Results for crystals of space group Cmcm: maximum zone-centre phonon frequency without LO shift and bulk modulus

Listed below are 7 crystals of space group Cmcm together with their maximum zone-centre phonon frequency without LO shift and bulk modulus. These quantities were computed with MACE-MPA-0, and the calculations were run in MACE. Of the quantities listed, the mean atomic mass alone is taken from the formula and not from the calculations.

```json
[
  {"crystal": "AlPtRu", "max. phonon at Γ, no LO shift (cm⁻¹)": 277.7, "bulk modulus (GPa)": 226, "mean atomic mass (u)": 108},
  {"crystal": "CdSn2O5", "max. phonon at Γ, no LO shift (cm⁻¹)": 689.9, "bulk modulus (GPa)": 130, "mean atomic mass (u)": 54},
  {"crystal": "Ni2CuSn", "max. phonon at Γ, no LO shift (cm⁻¹)": 230.0, "bulk modulus (GPa)": 145, "mean atomic mass (u)": 75},
  {"crystal": "Cu2AgSn", "max. phonon at Γ, no LO shift (cm⁻¹)": 174.2, "bulk modulus (GPa)": 87, "mean atomic mass (u)": 88},
  {"crystal": "LiCuSi2", "max. phonon at Γ, no LO shift (cm⁻¹)": 446.1, "bulk modulus (GPa)": 68, "mean atomic mass (u)": 32},
  {"crystal": "Fe2CoRh", "max. phonon at Γ, no LO shift (cm⁻¹)": 274.5, "bulk modulus (GPa)": 207, "mean atomic mass (u)": 68},
  {"crystal": "MoSiGe", "max. phonon at Γ, no LO shift (cm⁻¹)": 339.5, "bulk modulus (GPa)": 189, "mean atomic mass (u)": 66}
]
```

The table shows a tendency for the mean atomic mass to decrease as the maximum zone-centre phonon frequency without LO shift increases, such that crystals with a higher maximum zone-centre phonon frequency without LO shift mostly have a lower mean atomic mass. AlPtRu and Ni2CuSn do not follow the tendency. The maximum zone-centre phonon frequency without LO shift is 277.7 cm⁻¹ for AlPtRu and 230.0 cm⁻¹ for Ni2CuSn, so higher for AlPtRu, while the mean atomic mass of AlPtRu (108 u) is higher than that of Ni2CuSn (75 u). AlPtRu and Fe2CoRh have nearly the same maximum zone-centre phonon frequency without LO shift, 277.7 cm⁻¹ and 274.5 cm⁻¹, yet their mean atomic masses differ clearly, at 108 u and 68 u. Of all the entries, CdSn2O5 shows the highest maximum zone-centre phonon frequency without LO shift (689.9 cm⁻¹), while Cu2AgSn shows the lowest maximum zone-centre phonon frequency without LO shift (174.2 cm⁻¹).